Below, the density of states near the Fermi level, product of resistivity and mean free path and formation energy are listed for 17 crystals of space group P4/mmm. These values were obtained from calculations with r2SCAN in the unnamed plane-wave code.

| crystal | DOS within 0.2 eV of the Fermi level (states/eV per atom) | resistivity × mean free path (×10⁻¹⁶ Ω m²) | formation energy (eV/atom) |
|---|---|---|---|
| TiAlRu2 | 0.586 | 10.4 | -0.83 |
| MgNbPt2 | 0.371 | 12.9 | -0.81 |
| Y3Zn2Pd | 0.627 | 15.1 | -0.58 |
| Ti3Ru2W | 0.565 | 9.6 | -0.54 |
| TiTa2Ru3 | 0.859 | 7.8 | -0.52 |
| Ru3WSi2 | 0.332 | 11.0 | -0.47 |
| Al3Cu2Ru | 0.177 | 15.6 | -0.47 |
| Ti2GaMo | 0.612 | 12.3 | -0.43 |
| Al2CuRu3 | 1.070 | 6.1 | -0.30 |
| Ga2CuIr | 0.352 | 14.5 | -0.21 |
| Ta2NbMo3 | 0.627 | 7.2 | -0.18 |
| NbMoGe4 | 0.292 | 22.3 | -0.17 |
| TaMo3 | 0.464 | 7.8 | -0.13 |
| NiAuSn4 | 0.377 | 11.2 | -0.06 |
| NbCu2Pt | 1.076 | 6.4 | -0.02 |
| VWGe4 | 0.354 | 18.4 | 0.01 |
| TiNb3 | 1.592 | 4.9 | 0.04 |

The product of resistivity and mean free path ranges from 4.9 ×10⁻¹⁶ Ω m² for TiNb3 to 22.3 ×10⁻¹⁶ Ω m² for NbMoGe4. A tendency can be seen for the product of resistivity and mean free path to be smaller where the density of states near the Fermi level is higher. An exception is seen with Y3Zn2Pd and Ru3WSi2: Y3Zn2Pd has the higher density of states near the Fermi level (0.627 states/eV per atom against 0.332 states/eV per atom), yet its product of resistivity and mean free path (15.1 ×10⁻¹⁶ Ω m²) is larger than that of Ru3WSi2 (11.0 ×10⁻¹⁶ Ω m²). For the 3 crystals that contain tantalum, the mean product of resistivity and mean free path is 7.6 ×10⁻¹⁶ Ω m². For the remaining ones, it is 12.2 ×10⁻¹⁶ Ω m².